### Crystals that contain zirconium: density of states near the Fermi level and volume per atom

For 14 crystals that contain zirconium I give here the density of states near the Fermi level and volume per atom. The values come from my own calculations with PBEsol, run in SIESTA 5.4.2. Of the quantities listed, only the mean atomic mass is not a calculated value, because it is given by the formula.

| crystal | structure | DOS within 0.2 eV of the Fermi level (states/eV per atom) | mean atomic mass (u) | volume per atom (Å³) |
|---|---|---|---|---|
| ZrHfHg2Si2 | P-3m1 | 0.73 | 121.18 | 18.2 |
| ZrRu | CsCl type | 0.30 | 96.15 | 16.9 |
| ZrHfTa2Si4 | Pmm2 | 0.43 | 92.99 | 16.6 |
| ZrHf3Si4 | Pm | 0.24 | 92.38 | 16.9 |
| ZrCu | P4/nmm | 0.58 | 77.39 | 16.8 |
| ZrTaC2 | P-6m2 | 0.51 | 74.05 | 11.8 |
| ZrNi2 | cubic Laves | 1.00 | 69.54 | 13.4 |
| ZrAgS2 | R3m | 0.39 | 65.80 | 18.7 |
| Zr4HfN5 | I4/mmm | 0.32 | 61.34 | 11.8 |
| Zr2NbCN2 | Immm | 0.33 | 52.56 | 11.7 |
| Zr4CN3 | Pm-3m | 0.29 | 52.37 | 12.1 |
| ZrTi2NbSi4 | Pm | 0.45 | 49.03 | 15.4 |
| ZrTiSi4 | F222 | 0.35 | 41.91 | 15.1 |
| ZrTiN2 | P4/mmm | 0.41 | 41.78 | 10.8 |

The density of states near the Fermi level does not follow the mean atomic mass in any clear way here. The density of states near the Fermi level ranges from 0.24 states/eV per atom for ZrHf3Si4 to 1.00 states/eV per atom for ZrNi2.